### Minimum direct gap and density of crystals of three elements from calculation

Below are 10 crystals of three elements. For each one, Quantum ESPRESSO calculations at the PBEsol level give the minimum direct gap and density shown.

| crystal | structure | minimum direct gap (eV) | density (g/cm³) |
|---|---|---|---|
| NaYO2 | R-3m | 4.4 | 4.4 |
| MgGeP2 | I-42d | 1.3 | 3.0 |
| RbInH4 | I-4m2 | 3.2 | 3.1 |
| Zn2SeS | Cm | 1.6 | 4.9 |
| InB3P4 | I-42m | 0.5 | 3.9 |
| Al3Sb2As | Imm2 | 1.1 | 4.1 |
| Tl4PbI6 | Pbam | 2.1 | 7.1 |
| Zr3N2O3 | Cmc2_1 | 2.8 | 5.1 |
| MgGeSe3 | R3c | 0.3 | 5.0 |
| KNbO3 | P4mm | 2.4 | 4.7 |

Knowing the density of a crystal here tells you little about its minimum direct gap. Of all entries, Tl4PbI6 shows the highest density (7.1 g/cm³) and MgGeP2 the lowest (3.0 g/cm³).